### Table of surface energy and net spin moment per atom for films with (101) faces

For each of 7 films with (101) faces, the surface energy and net spin moment per atom were calculated with PBE in the unnamed code and entered in the table below.

```
crystal        crystal structure   film  surface energy (J/m²)  net moment per atom (μB)
FeO(101)                P4_2/mmc  9.9 Å                    0.3                       1.5
CrSb2(101)                I4/mcm  8.6 Å                    0.6                       0.8
KFe2As2(101)              I4/mmm  3.6 Å                    0.8                       0.9
LaMn2Si2(101)             I4/mmm  7.5 Å                    1.6                       0.9
NiPt(101)                 P4/mmm  4.3 Å                    1.7                       0.6
Co2Pt3Rh(101)             P4/mmm  5.3 Å                    1.9                       0.9
FeNi(101)                 P4/mmm  8.2 Å                    2.2                       1.7
```

The surface energy ranges from 0.3 J/m² for FeO(101) to 2.2 J/m² for FeNi(101). The surface energy and the net spin moment per atom show no evident connection here.